### A look at mean nearest-neighbour distance, work function and surface energy in films with (0001) faces that contain tantalum

What follows are the calculated mean nearest-neighbour distance, work function and surface energy of 6 films with (0001) faces that contain tantalum. The method was PBEsol, and the program was VASP.

| crystal | crystal structure | film | mean nearest-neighbour distance (Å) | work function (eV) | surface energy (J/m²) |
|---|---|---|---|---|---|
| TaMo4(0001) | R-3m | 4.6 Å | 2.45 | 3.9 | 3.2 |
| Ta2Co9Mo(0001) | R-3m | 6.1 Å | 2.46 | 5.1 | 3.1 |
| TaSiGe(0001) | P3_212 | 4.4 Å | 2.55 | 4.3 | 2.1 |
| TaSi2(0001) | P6_222 | 10.9 Å | 2.58 | 4.2 | 2.6 |
| Zr2Ta3(0001) | R-3m | 4.9 Å | 2.65 | 3.2 | 2.0 |
| TaNb2Ru9(0001) | P-3m1 | 20.0 Å | 2.67 | 4.8 | 2.6 |

Look down the table, and a pattern appears. A higher surface energy generally goes with a smaller mean nearest-neighbour distance. The tendency does not hold for TaNb2Ru9(0001) and TaSiGe(0001). Of the two, TaNb2Ru9(0001) has the higher surface energy, at 2.6 J/m² compared with 2.1 J/m². But its mean nearest-neighbour distance of 2.67 Å is larger than the 2.55 Å of TaSiGe(0001). The mean nearest-neighbour distance spans a range from 2.45 Å for TaMo4(0001) to 2.67 Å for TaNb2Ru9(0001).